# Calculated mean nearest-neighbour distance and work function of films with (11-20) faces

This table holds the mean nearest-neighbour distance and work function that I calculated for 7 films with (11-20) faces. The calculations were done with PBE in VASP.

| crystal | crystal structure | film | mean nearest-neighbour distance (Å) | work function (eV) |
|---|---|---|---|---|
| Ni(11-20) | hcp | 5.0 Å | 2.4028 | 4.43 |
| RuMo(11-20) | WC type | 5.5 Å | 2.5911 | 4.35 |
| TiSiC2(11-20) | P3m1 | 4.8 Å | 1.8899 | 4.17 |
| Ta3V2C5(11-20) | – | 8 Å, V at the surface | 2.0961 | 4.00 |
| Nb2InN3(11-20) | – | 9 Å, In at the surface | 2.1443 | 3.85 |
| HfTiC2(11-20) | R-3m | 6.4 Å | 2.0625 | 3.40 |
| HfGa(11-20) | WC type | 9.4 Å | 2.8397 | 3.18 |

Comparing the work function with the mean nearest-neighbour distance, I find no consistent pattern.